Gap between filled and empty levels and maximum atomic spin moment for point defects in crystals that contain tellurium

The table below lists 6 point defects in crystals that contain tellurium with their gap between filled and empty levels and maximum atomic spin moment. All values were calculated with PBE in CP2K. The crystal structures had been relaxed with PBEsol before these calculations.

| crystal | crystal structure | defect | gap between filled and empty levels (eV) | max. spin moment of an atom (μB) |
|---|---|---|---|---|
| CdTe | wurtzite | Cd vacancy, cell of 35 atoms | 0.000 | 0.000 |
| ZnCdHgTe3 | P3m1 | Hg vacancy, cell of 23 atoms | 0.000 | 0.000 |
| Zn2Cd3TeS4 | I-4m2 | Zn vacancy, cell of 29 atoms | 0.000 | 0.000 |
| CsRbIn2Te4 | C2 | P-doped, cell of 32 atoms | 0.170 | 0.740 |
| Cd3TeO6 | P2_1/c | 8.33% N | 0.368 | 0.864 |
| TiRuTe | half-Heusler | Ru-on-Te antisite, cell of 24 atoms | 0.073 | 0.872 |

Crystals with a larger gap between filled and empty levels tend to have a larger maximum atomic spin moment as well, though not in every case. Not every pair follows this. For P-doped CsRbIn2Te4 the gap between filled and empty levels is 0.170 eV and the maximum atomic spin moment is 0.740 μB. For the Ru-on-Te antisite in TiRuTe they are 0.073 eV and 0.872 μB. So the larger gap between filled and empty levels here comes with the smaller maximum atomic spin moment.